Results for crystals that contain antimony: elastic constant C44, volume per atom, elastic constant C33 and maximum zone-centre phonon frequency without LO shift

Each row below is one of 7 crystals that contain antimony, with its elastic constant C44, volume per atom, elastic constant C33 and maximum zone-centre phonon frequency without LO shift as calculated by GPAW 26.7.0 using PBEsol.

```
crystal      structure  C44 (GPa)  volume per atom (Å³)  C33 (GPa)  max. phonon at Γ, no LO shift (cm⁻¹)
Cs2Mg2SbP         P4mm       11.4                 31.54      26.09                                 289.0
CsCdSb          P4/nmm        6.4                 35.12      26.36                                 138.6
In3AgSb2Te2      P-4m2       23.0                 33.56      58.43                                 179.4
GaInSb2          P-4m2       30.7                 31.34      70.01                                 202.3
AlGa2Sb2As        P3m1       28.6                 26.86     113.01                                 351.9
Al3Ga3SbAs5       P3m1       33.5                 23.91     131.42                                 370.0
MgSb2O6        P-42_1m       75.7                 11.58     296.58                                 791.4
```

The elastic constant C44 mostly runs against the volume per atom: when the volume per atom is larger, the elastic constant C44 is usually lower. The trend does not hold for In3AgSb2Te2 and Cs2Mg2SbP. In3AgSb2Te2 has a larger volume per atom than Cs2Mg2SbP (33.56 Å³ and 31.54 Å³). Its elastic constant C44 of 23.0 GPa is still higher than the 11.4 GPa of Cs2Mg2SbP. Among the crystals in the table, MgSb2O6 has the highest elastic constant C44 at 75.7 GPa, and CsCdSb has the lowest at 6.4 GPa.